Calculated band gap, electron affinity and ionisation energy of films with (010) faces

The band gap, electron affinity and ionisation energy of 9 films with (010) faces were obtained from HSE06 calculations run in the unnamed code, and the results are tabulated here. Structural relaxation had been done beforehand with r2SCAN.

| crystal | crystal structure | film | band gap (eV) | electron affinity (eV) | ionisation energy (eV) |
|---|---|---|---|---|---|
| LiCoF4(010) | P2_1/c | 7.2 Å | 3.70 | 6.6 | 10.3 |
| Nb2Cu3O8(010) | P-1 | 4.8 Å | 3.34 | 6.1 | 9.4 |
| Ag2S3(010) | Fdd2 | 12.3 Å | 2.40 | 3.5 | 5.9 |
| ZnHg2Te3(010) | Imm2 | 13.3 Å | 1.34 | 4.1 | 5.4 |
| Cu2GeS3(010) | Imm2 | 22.1 Å | 0.69 | 4.6 | 5.3 |
| RuPSe(010) | P2_1/c | 11.8 Å | 0.44 | 4.6 | 5.0 |
| La3LuO6(010) | Cm | 3.8 Å | 3.85 | 1.1 | 5.0 |
| Ga4CdBi4S(010) | R3m | 6.6 Å | 0.69 | 4.0 | 4.6 |
| Sc2InN3(010) | Immm | 9.2 Å | 2.38 | 2.2 | 4.5 |

The highest ionisation energy in the table, 10.3 eV, was found for LiCoF4(010). The lowest, 4.5 eV, was found for Sc2InN3(010). In most cases, a higher ionisation energy went with a larger electron affinity. Ag2S3(010) and RuPSe(010) went against this. With an ionisation energy of 5.9 eV, Ag2S3(010) exceeded RuPSe(010), at 5.0 eV, yet the electron affinity of Ag2S3(010) was 3.5 eV and thus smaller than the 4.6 eV of RuPSe(010).